# Computed bulk modulus, elastic constant C13 and transverse speed of sound of crystals of space group R-3m

The table below lists 12 crystals of space group R-3m with their bulk modulus, elastic constant C13 and transverse speed of sound. All of these values come from PET-OMat-S calculations run in UPET 0.3.1.

| crystal | bulk modulus (GPa) | C13 (GPa) | transverse speed of sound (km/s) |
|---|---|---|---|
| Co3GeSnS2 | 101.5 | 65 | 3.0 |
| Sc3Al4GaN8 | 223.3 | 88 | 5.7 |
| Ce2AsN | 96.7 | 72 | 2.6 |
| BaAlAg2 | 40.3 | 19 | 1.7 |
| TaW6Mo | 276.9 | 202 | 2.7 |
| AuIrS2 | 113.4 | 88 | 1.9 |
| Mg3Zn2O5 | 152.5 | 77 | 4.1 |
| La2Al3Fe | 71.2 | 48 | 2.7 |
| CdPb3Se2S2 | 52.0 | 41 | 1.5 |
| ZrTi2WC4 | 261.3 | 153 | 4.7 |
| Y4InAgHg2 | 58.8 | 36 | 1.6 |
| Sc4InN5 | 186.5 | 88 | 4.9 |

In general, a higher bulk modulus comes with a higher elastic constant C13 in this table, with some exceptions. One pair that breaks the pattern is Co3GeSnS2 and Ce2AsN. The bulk modulus of Co3GeSnS2 is 101.5 GPa and that of Ce2AsN is 96.7 GPa, yet the elastic constant C13 of Co3GeSnS2, 65 GPa, is lower than the 72 GPa of Ce2AsN. The elastic constant C13 spans from 19 GPa for BaAlAg2 up to 202 GPa for TaW6Mo.

Whether all of these crystals can be made is not something these calculations show. Some exist only on paper.